A table of films that contain sulfur with their band gap and electron affinity

Calculations with PBEsol+D3 in GPAW 26.7.0 give the band gap and electron affinity for the 6 films that contain sulfur in the table below. Before these calculations, the structures were relaxed with a different method, r2SCAN.

```
crystal          crystal structure   film  band gap (eV)  electron affinity (eV)
BeS(10-10)                wurtzite  8.9 Å          4.814                   1.467
BaCSNCl(010)                P2_1/m  4.6 Å          4.170                   2.280
MgBeHgS3(11-20)               P3m1  7.7 Å          1.943                   3.907
Cd5SeS4(100)                  Imm2  8.3 Å          1.604                   4.407
ZnHgTeS(11-20)                P3m1  8.6 Å          1.209                   4.369
GaInS3(11-20)                  R3c  9.5 Å          1.026                   5.291
```

On the whole, the band gap is smaller where the electron affinity is larger, although this is a tendency and not a strict rule. Cd5SeS4(100) and ZnHgTeS(11-20) go against this. Although Cd5SeS4(100) has the larger electron affinity of the two (4.407 eV and 4.369 eV), its band gap of 1.604 eV is larger than the 1.209 eV of ZnHgTeS(11-20).